## Table of crystals that contain oxygen with their elastic constant C44, transverse speed of sound and elastic constant C13

For 13 crystals that contain oxygen, the table gives elastic constant C44, transverse speed of sound and elastic constant C13. Everything in it was computed with MACE-MPA-0 in MACE 0.3.16.

| crystal | C44 (GPa) | transverse speed of sound (km/s) | C13 (GPa) |
|---|---|---|---|
| NaAg7O4 (R-3m) | 4 | 0.7 | 52 |
| LiAgBi2O6 (R32) | 44 | 2.1 | 65 |
| Mg3Cd4O7 (R3m) | 16 | 2.2 | 66 |
| Na2VBiO6 (R3) | 25 | 2.3 | 50 |
| AlGa3Au4O8 (P-3m1) | 33 | 2.4 | 89 |
| Li16Ta2As8O (R-3) | 22 | 2.5 | 22 |
| La2ZnMo3O10 (I-4m2) | 27 | 2.5 | 72 |
| La2LuAlO6 (R3) | 52 | 2.7 | 84 |
| KCeTiO4 (P4/nmm) | 36 | 3.0 | 61 |
| GaInO3 (R3m) | 79 | 3.2 | 104 |
| Sc2TiInO6 (R3) | 62 | 3.6 | 108 |
| LaAl2GaO6 (R3) | 62 | 3.8 | 96 |
| SiGeO4 (I-4m2) | 109 | 4.8 | 117 |

Going up in elastic constant C13, the elastic constant C44 mostly goes up as well: a higher elastic constant C13 tends to come with a higher elastic constant C44. NaAg7O4 and Li16Ta2As8O go against it. The elastic constant C13 of NaAg7O4 is higher than that of Li16Ta2As8O (52 GPa and 22 GPa), but the elastic constant C44 of NaAg7O4 is lower: 4 GPa compared with 22 GPa. The same thing happens with Mg3Cd4O7 and Na2VBiO6. The elastic constant C13 of Mg3Cd4O7 is higher than that of Na2VBiO6 (66 GPa vs. 50 GPa), yet its elastic constant C44 is lower (16 GPa vs. 25 GPa). The elastic constant C13 ranges from 22 GPa for Li16Ta2As8O up to 117 GPa for SiGeO4.